## Calculated elastic constant C11, maximum zone-centre phonon frequency without LO shift and elastic constant C13 of crystals of space group P-3m1

Calculations with SevenNet-l3i5, carried out in SevenNet, gave the elastic constant C11, maximum zone-centre phonon frequency without LO shift and elastic constant C13 of 8 crystals of space group P-3m1 shown in the table. Not all of the crystals considered here are known to be accessible in practice, since some exist only on paper, and calculations of this kind do not settle the question.

```
crystal     C11 (GPa)  max. phonon at Γ, no LO shift (cm⁻¹)  C13 (GPa)
Ba3Nb2PbO9      166.8                                 778.2         69
KTlBr2           21.3                                 110.0         12
ScGa3Cu4O8      201.0                                 723.2        110
Hf2AlC3         405.8                                 663.1         87
Ba3TiSn2O9      273.0                                 704.8         82
KTlI2            15.4                                 100.4         12
KTlCl2           22.7                                 146.3         12
CsAg3O2          32.2                                 534.1         12
```

The maximum zone-centre phonon frequency without LO shift was highest for Ba3Nb2PbO9 (778.2 cm⁻¹) and lowest for KTlI2 (100.4 cm⁻¹). A tendency was seen for the elastic constant C11 to be higher in crystals with a higher maximum zone-centre phonon frequency without LO shift. Compared with Hf2AlC3, Ba3Nb2PbO9 had a higher maximum zone-centre phonon frequency without LO shift (778.2 cm⁻¹ against 663.1 cm⁻¹) but a lower elastic constant C11 (166.8 GPa against 405.8 GPa), contrary to the trend. The 3 crystals that contain potassium had a mean maximum zone-centre phonon frequency without LO shift of 118.9 cm⁻¹, compared with 680.7 cm⁻¹ for the remainder.